Listed below are 13 point defects in crystals that contain silicon with their gap between filled and empty levels and maximum atomic spin moment. The values were calculated in VASP at the mBJ level. The geometries used here came from an earlier relaxation with PBE.

<table>
<tr><th>crystal</th><th>crystal structure</th><th>defect</th><th>gap between filled and empty levels (eV)</th><th>max. spin moment of an atom (μB)</th></tr>
<tr><td>Si2SnO6</td><td>C2</td><td>Al-doped, cell of 36 atoms</td><td>0.13</td><td>0.23</td></tr>
<tr><td>Si2GeN4</td><td>Pm</td><td>Ge vacancy (site 1 of 2), cell of 27 atoms</td><td>1.56</td><td>0.61</td></tr>
<tr><td>Mg2SiSnN4</td><td>I-4</td><td>Si vacancy, cell of 31 atoms</td><td>2.18</td><td>0.60</td></tr>
<tr><td>Si3Ge3N8</td><td>R3</td><td>N vacancy (next to 1 Ge and 2 Si), cell of 27 atoms</td><td>1.53</td><td>0.23</td></tr>
<tr><td>ZnSiN2</td><td>R3m</td><td>25% B</td><td>0.00</td><td>0.30</td></tr>
<tr><td>Si2GeO6</td><td>C2</td><td>16.7% N</td><td>4.54</td><td>0.62</td></tr>
<tr><td>Hf2SiSnO8</td><td>I-4m2</td><td>Ga-doped, cell of 48 atoms</td><td>0.00</td><td>0.19</td></tr>
<tr><td>Si3N4</td><td>P31c</td><td>O-doped, cell of 28 atoms</td><td>0.00</td><td>0.08</td></tr>
<tr><td>HfSiO4</td><td>I4_1/amd</td><td>25% Nb</td><td>1.96</td><td>0.93</td></tr>
<tr><td>LuTaSi2O8</td><td>I-4</td><td>Si vacancy (site 1 of 2), cell of 23 atoms</td><td>3.37</td><td>0.76</td></tr>
<tr><td>SiO2</td><td>P4_2/mnm</td><td>F interstitial, cell of 25 atoms</td><td>3.87</td><td>0.68</td></tr>
<tr><td>LiSiNO</td><td>Pca2_1</td><td>Cd-doped, cell of 32 atoms</td><td>0.71</td><td>0.30</td></tr>
<tr><td>Mg2TiSiO6</td><td>Cm</td><td>Mg vacancy (6-fold site), cell of 29 atoms</td><td>0.17</td><td>0.66</td></tr>
</table>

The largest maximum atomic spin moment in the table, 0.93 μB, was found for HfSiO4 with 25% Nb. The smallest, 0.08 μB, was found for O-doped Si3N4. Crystals with a larger maximum atomic spin moment mostly had a larger gap between filled and empty levels as well. One counterexample was HfSiO4 with 25% Nb, whose maximum atomic spin moment of 0.93 μB was larger than that of Si2GeO6 with 16.7% N, at 0.62 μB. Its gap between filled and empty levels, 1.96 eV, was nevertheless smaller than the 4.54 eV found for Si2GeO6 with 16.7% N. A pair with nearly equal maximum atomic spin moment was the Ge vacancy in Si2GeN4, at 0.61 μB, and Si2GeO6 with 16.7% N, at 0.62 μB. The gap between filled and empty levels was 1.56 eV for the first and 4.54 eV for the second.